Table of formation energy, density and volume per atom for crystals of three elements

The formation energy, density and volume per atom of 17 crystals of three elements were calculated with LDA. The program was VASP 6.6.1. The results are in the table. The mean atomic mass needs no calculation of the crystal. The formula is enough.

\begin{tabular}{lrrrrr}
\hline
crystal & structure & mean atomic mass (u) & formation energy (eV/atom) & density (g/cm³) & volume per atom (Å³) \\
\hline
NaLi3H4 & Pm-3m & 5.98 & -0.43 & 1.09 & 9.11 \\
BeGeP2 & R3m & 35.90 & -0.22 & 3.52 & 16.93 \\
LiBe2Ge2 & P4/nmm & 34.04 & -0.03 & 4.10 & 13.78 \\
Sc3AlN4 & Pm-3m & 27.23 & -2.03 & 4.36 & 10.36 \\
RbNiF3 & cubic perovskite & 40.23 & -2.35 & 5.40 & 12.37 \\
In3Sb2P & I-4m2 & 103.16 & -0.09 & 5.61 & 30.51 \\
GeSnSe4 & P2\_1/c & 84.54 & -0.15 & 5.64 & 24.90 \\
NaAgSe & P4/nmm & 69.94 & -0.61 & 5.76 & 20.17 \\
ScIn3C3 & P-6m2 & 60.78 & 0.99 & 5.93 & 17.02 \\
TiMoN & I4\_1md & 52.61 & -1.13 & 7.55 & 11.57 \\
Ni2BC & Amm2 & 35.05 & 0.11 & 7.58 & 7.68 \\
Hf3TiO8 & Amm2 & 59.28 & -3.80 & 9.59 & 10.26 \\
Zr5Hf3N8 & P-6m2 & 68.98 & -2.16 & 10.02 & 11.43 \\
PdIr2Si3 & P4mm & 95.85 & -0.55 & 11.68 & 13.63 \\
LuAuSn & P6\_3mc & 163.55 & -0.81 & 12.64 & 21.48 \\
Os4Si3Ge & R3 & 114.73 & -0.27 & 14.00 & 13.60 \\
TaNb2W2 & I4/mmm & 146.89 & -0.06 & 14.82 & 16.46 \\
\hline
\end{tabular}

Sort the crystals by density. The mean atomic mass then mostly grows as well. So a higher density tends to mean a higher mean atomic mass. Hf3TiO8 has a higher density than In3Sb2P (9.59 g/cm³ against 5.61 g/cm³). Yet its mean atomic mass is lower: 59.28 u against 103.16 u. Consider the volumes. Each atom in In3Sb2P takes up 30.51 Å³, against 10.26 Å³ in Hf3TiO8. That is why In3Sb2P is the less dense crystal even though its atoms are heavier. Density is mean atomic mass over volume per atom. Of all the crystals, TaNb2W2 has the highest density. It is 14.82 g/cm³. At the other end stands NaLi3H4, with 1.09 g/cm³.